Films with (010) faces: electron affinity, ionisation energy and minimum direct gap

I run PBEsol calculations in Quantum ESPRESSO for 6 films with (010) faces, and the table shows the resulting electron affinity, ionisation energy and minimum direct gap.

```
crystal	crystal structure	film	electron affinity (eV)	ionisation energy (eV)	minimum direct gap (eV)
Zn2SeS(010)	Pmc2_1	13.4 Å	3.950	5.64	1.69
Ga3InSbAs3(010)	Cm	6.3 Å	4.760	4.92	0.48
TaInO4(010)	P2/c	11.6 Å	3.948	7.05	3.17
K2SCl2O5(010)	–	11 Å, S at the surface	2.847	6.31	3.47
In2SbAs(010)	Cm	13.4 Å	4.164	4.68	0.52
Si3Ge(010)	Pmn2_1	7.8 Å, H-capped	3.625	4.72	1.09
```

The minimum direct gap ranges from 0.48 eV for Ga3InSbAs3(010) up to 3.47 eV for K2SCl2O5(010). On the whole, the minimum direct gap falls as the electron affinity rises: where the electron affinity is larger, the minimum direct gap tends to be smaller.

Against this tendency, Zn2SeS(010) has a larger electron affinity than Si3Ge(010) (3.950 eV against 3.625 eV) and yet a larger minimum direct gap (1.69 eV against 1.09 eV). Nearly the same electron affinity, 3.950 eV for Zn2SeS(010) and 3.948 eV for TaInO4(010), comes here with clearly different values of minimum direct gap: 1.69 eV and 3.17 eV.